## Mean nearest-neighbour distance and density of crystals that contain barium

This table presents the mean nearest-neighbour distance and density of 13 crystals that contain barium. The values were computed with PET-OMat-S+D3(BJ) using UPET 0.3.1. Mean atomic masses are fixed by the chemical formula and therefore require no calculation.

```
crystal    structure  mean atomic mass (u)  mean nearest-neighbour distance (Å)  density (g/cm³)
BaSrFeH6       F-43m                  31.9                                1.860              4.3
BaMgTi2O6       Amm2                  35.3                                1.961              4.7
BaTi2O5           C2                  39.1                                1.959              5.1
BaCaZr2O6     P4/mmm                  45.6                                2.237              5.3
BaMnO3      P6_3/mmc                  48.1                                2.118              5.7
BaSrZr2O6       Amm2                  50.3                                2.244              5.7
BaTi2PbO6         Pm                  53.6                                2.030              6.9
Ba2YNbO6       Fm-3m                  55.2                                2.237              6.0
BaF2        fluorite                  58.4                                2.704              4.8
BaCl2      CdI2 type                  69.4                                3.086              3.1
BaSe3        P-42_1m                  93.6                                2.647              5.5
BaIF          P4/nmm                  94.4                                3.005              5.4
BaCdSbF       P4/nmm                  97.6                                2.819              6.4
```

As a rule, those crystals whose mean nearest-neighbour distance is larger also have a mean atomic mass that is higher. Not every crystal fits. BaCaZr2O6 has a larger mean nearest-neighbour distance than BaTi2PbO6 (2.237 Å against 2.030 Å), but a lower mean atomic mass (45.6 u against 53.6 u). Of all the entries, BaCl2 shows the largest mean nearest-neighbour distance (3.086 Å) and BaSrFeH6 the smallest (1.860 Å).